# Films that contain oxygen compared by surface energy, band gap and mean nearest-neighbour distance

For 7 films that contain oxygen, the table gives surface energy, band gap and mean nearest-neighbour distance as calculated with PBEsol in VASP.

```
crystal        crystal structure    film  surface energy (J/m²)  band gap (eV)  mean nearest-neighbour distance (Å)
Ca4SbPO(100)                I4mm  11.3 Å                  0.886          0.000                               2.5374
Y2O3(010)                   Pccn  18.2 Å                  0.726          2.005                               2.1536
SnO2(110)                 rutile  13.5 Å                  1.148          0.826                               2.0331
TaNO(100)                   C2/m   6.2 Å                  0.789          2.346                               1.9541
TiNbO4(100)                 Imm2   5.9 Å                  0.432          0.000                               1.8516
Sc2Si2O7(110)               C2/m  10.1 Å                  0.950          4.218                               1.7121
SiO2(100)                 rutile   4.2 Å                  1.299          4.650                               1.6988
```

A tendency is clear: where the band gap is larger, the mean nearest-neighbour distance is mostly smaller. Compare Y2O3(010) with TiNbO4(100): Y2O3(010) has the larger band gap, 2.005 eV against 0.000 eV, and still its mean nearest-neighbour distance (2.1536 Å) is larger than that of TiNbO4(100) (1.8516 Å).